# Data brief on crystals of space group Pa-3: elastic constant C11, minimum optical phonon frequency and elastic constant C12

I ran PET-OMat-S calculations in UPET 0.3.1 on 10 crystals of space group Pa-3, and the table below collects their elastic constant C11, minimum optical phonon frequency and elastic constant C12.

```
crystal  C11 (GPa)  min. optical phonon at Γ (cm⁻¹)  C12 (GPa)
RuTe2       237.29                               92         50
GaAs        105.54                               62         31
NiAs2       214.05                               96         69
PtAs2       276.42                               97         71
RuSe2       300.85                              119         59
AlAs        113.04                               82         40
GeO2        414.20                              176        139
AlSb         78.30                               43         29
SnO2        311.10                              101        126
RuS2        390.20                              154         50
```

- Of all entries, GeO2 shows the highest minimum optical phonon frequency, 176 cm⁻¹. At the other end is AlSb, with 43 cm⁻¹.
- Where the minimum optical phonon frequency is higher, the elastic constant C11 is usually higher too.
- Compare NiAs2 with RuTe2: NiAs2 has the higher minimum optical phonon frequency (96 cm⁻¹ versus 92 cm⁻¹), but an elastic constant C11 (214.05 GPa) that is lower than that of RuTe2 (237.29 GPa).
- Down the group, the minimum optical phonon frequency drops step by step: RuS2 154 cm⁻¹, RuSe2 119 cm⁻¹, RuTe2 92 cm⁻¹.